### Crystals of four elements: computed degree of spin polarisation near the Fermi level and density of states near the Fermi level

Using VASP at the PBEsol level, we obtain the degree of spin polarisation near the Fermi level and density of states near the Fermi level of 13 crystals of four elements, listed in the table.

```json
[
  {"crystal": "BaMn2SnO6 (P4/mmm)", "degree of spin polarisation (%)": 84.5, "DOS within 0.2 eV of the Fermi level (states/eV per atom)": 0.2},
  {"crystal": "V2NiPtSi2 (R3m)", "degree of spin polarisation (%)": 87.7, "DOS within 0.2 eV of the Fermi level (states/eV per atom)": 0.9},
  {"crystal": "MnTlCuN2 (P-4m2)", "degree of spin polarisation (%)": 43.4, "DOS within 0.2 eV of the Fermi level (states/eV per atom)": 0.5},
  {"crystal": "CoCu2GeSe4 (I-42m)", "degree of spin polarisation (%)": 42.0, "DOS within 0.2 eV of the Fermi level (states/eV per atom)": 0.6},
  {"crystal": "NaTiIN (R3m)", "degree of spin polarisation (%)": 11.7, "DOS within 0.2 eV of the Fermi level (states/eV per atom)": 0.4},
  {"crystal": "TiAl3Co3W (R-3m)", "degree of spin polarisation (%)": 27.9, "DOS within 0.2 eV of the Fermi level (states/eV per atom)": 0.7},
  {"crystal": "HfCr2CN2 (I4/mmm)", "degree of spin polarisation (%)": 60.1, "DOS within 0.2 eV of the Fermi level (states/eV per atom)": 0.7},
  {"crystal": "Hf2ZnCuO6 (R3)", "degree of spin polarisation (%)": 100.0, "DOS within 0.2 eV of the Fermi level (states/eV per atom)": 0.4},
  {"crystal": "Ca2V2S3O3 (Fmm2)", "degree of spin polarisation (%)": 72.7, "DOS within 0.2 eV of the Fermi level (states/eV per atom)": 0.4},
  {"crystal": "CsCuBrCl2 (Cmcm)", "degree of spin polarisation (%)": 80.4, "DOS within 0.2 eV of the Fermi level (states/eV per atom)": 0.8},
  {"crystal": "FeCu2GeS4 (I-42m)", "degree of spin polarisation (%)": 48.3, "DOS within 0.2 eV of the Fermi level (states/eV per atom)": 0.3},
  {"crystal": "BaY2FeO6 (R-3)", "degree of spin polarisation (%)": 100.0, "DOS within 0.2 eV of the Fermi level (states/eV per atom)": 0.5},
  {"crystal": "Mn6AlSnC2 (P4/mmm)", "degree of spin polarisation (%)": 41.9, "DOS within 0.2 eV of the Fermi level (states/eV per atom)": 0.8}
]
```

We find no clear connection between the density of states near the Fermi level and the degree of spin polarisation near the Fermi level here. Grouping the 4 crystals that contain oxygen gives a mean density of states near the Fermi level of 0.4 states/eV per atom. Outside this group the mean is 0.6 states/eV per atom.